Using GPAW 26.7.0 with PBE, the density, mean nearest-neighbour distance and band gap were calculated for 10 crystals that contain scandium. The table below shows what came out.

| crystal | density (g/cm³) | mean nearest-neighbour distance (Å) | band gap (eV) |
|---|---|---|---|
| MgSc2Tl (Heusler) | 5.81 | 3.092 | 0.0 |
| Sc2ZnPb (P4/mmm) | 6.99 | 2.993 | 0.0 |
| CsScCl3 (cubic perovskite) | 3.41 | 2.801 | 0.0 |
| ScGaS3 (R3c) | 3.45 | 2.434 | 1.5 |
| ScIn3Fe2S8 (R-3m) | 4.19 | 2.417 | 0.0 |
| YSc2InN4 (P4/mmm) | 5.70 | 2.289 | 0.4 |
| YScO3 (cubic perovskite) | 4.69 | 2.170 | 2.4 |
| Sc2AlInN4 (P4/mmm) | 5.30 | 2.117 | 0.9 |
| ScAlInN3 (P2_1) | 4.69 | 1.988 | 2.4 |
| ScAl2GaN4 (P-42m) | 3.88 | 1.957 | 2.8 |

Looking only at the mean nearest-neighbour distance, we could hardly tell ScGaS3 (2.434 Å) from ScIn3Fe2S8 (2.417 Å). Their band gap, however, is clearly different, with 1.5 eV for ScGaS3 and 0.0 eV for ScIn3Fe2S8. Comparing any two crystals in the table, the one with the larger mean nearest-neighbour distance will usually have the smaller band gap. This is a general pattern rather than a rule without exceptions. One exception is given by ScGaS3 and YSc2InN4, with values of mean nearest-neighbour distance of 2.434 Å and 2.289 Å and values of band gap of 1.5 eV and 0.4 eV. Here the crystal with the larger mean nearest-neighbour distance, ScGaS3, has the larger band gap. We can split the table into two groups. The 3 crystals that contain aluminium have an average band gap of 2.0 eV, and the other crystals average 0.6 eV.

Measured band gaps are usually larger than those calculated with PBE.